## Effective hole masses of selected crystals that contain indium

Using VASP at the PBE level, the effective hole masses were obtained for 7 crystals that contain indium. They are listed below. The geometries used here come from relaxations with LDA. The mean atomic mass is not a calculated result. It follows from the formula.

```json
[
  {"crystal": "YInN2", "structure": "R-3m", "hole mass (mₑ)": 0.625, "mean atomic mass (u)": 57.9},
  {"crystal": "Y2ScInN4", "structure": "R-3m", "hole mass (mₑ)": 0.550, "mean atomic mass (u)": 49.2},
  {"crystal": "ScInN2", "structure": "Pmmn", "hole mass (mₑ)": 0.565, "mean atomic mass (u)": 46.9},
  {"crystal": "ScGaInN3", "structure": "C2/m", "hole mass (mₑ)": 0.467, "mean atomic mass (u)": 45.3},
  {"crystal": "InAsO4", "structure": "Cmcm", "hole mass (mₑ)": 1.642, "mean atomic mass (u)": 42.3},
  {"crystal": "Sc2AlGaIn2N6", "structure": "C2", "hole mass (mₑ)": 0.499, "mean atomic mass (u)": 41.7},
  {"crystal": "Al4InBN6", "structure": "P3m1", "hole mass (mₑ)": 0.787, "mean atomic mass (u)": 26.5}
]
```

- The effective hole mass ranges from 0.467 mₑ for ScGaInN3 to 1.642 mₑ for InAsO4.
- The effective hole mass and the mean atomic mass appear unrelated for these crystals.
- The 4 crystals that contain scandium have a mean effective hole mass of 0.520 mₑ. The others average 1.018 mₑ.